# Crystals that contain manganese compared by net spin moment per atom, degree of spin polarisation near the Fermi level and density of states near the Fermi level

The following table gives calculated values of net spin moment per atom, degree of spin polarisation near the Fermi level and density of states near the Fermi level for 13 crystals that contain manganese. All values were obtained with optB86b-vdW in VASP. Relaxation of the crystal structures was carried out in advance with PBEsol.

| crystal | structure | net moment per atom (μB) | degree of spin polarisation (%) | DOS within 0.2 eV of the Fermi level (states/eV per atom) |
|---|---|---|---|---|
| Y2MnCoO6 | P-6m2 | 0.56 | 71.6 | 0.4 |
| Mn3Fe4 | R-3m | 1.56 | 40.8 | 1.2 |
| MnFe3Co2 | P-3m1 | 2.08 | 26.0 | 1.0 |
| MnFe5Co2NiPt | Pm | 1.93 | 22.6 | 1.0 |
| Mn3W3B4 | Amm2 | 0.47 | 15.0 | 0.6 |
| MgMnGe | P4/nmm | 0.62 | 12.2 | 0.6 |
| MnFePd6 | P4/mmm | 1.07 | 11.8 | 0.7 |
| MnCoGe | P6_3/mmc | 0.95 | 11.5 | 0.8 |
| MnCoTeC | Pmn2_1 | 0.55 | 10.2 | 0.6 |
| MnCu2SnSe4 | I-42m | 0.59 | 10.2 | 0.2 |
| MnCu2SnS4 | I-4 | 0.62 | 7.4 | 0.1 |
| MnAl5Co2NiPt | Pm | 0.09 | 7.1 | 0.5 |
| MnFeCo6 | P4/mmm | 1.24 | 3.1 | 1.7 |

The density of states near the Fermi level and the net spin moment per atom rise together in most cases, though not in every pair of crystals. One departure concerns Mn3W3B4 and MnCu2SnS4. With a density of states near the Fermi level of 0.6 states/eV per atom, Mn3W3B4 exceeds MnCu2SnS4 (0.1 states/eV per atom), while its net spin moment per atom, at 0.47 μB, is smaller than that of MnCu2SnS4, at 0.62 μB. A mean density of states near the Fermi level of 1.1 states/eV per atom is found for the 5 crystals that contain iron, as against 0.5 states/eV per atom for the rest of the table.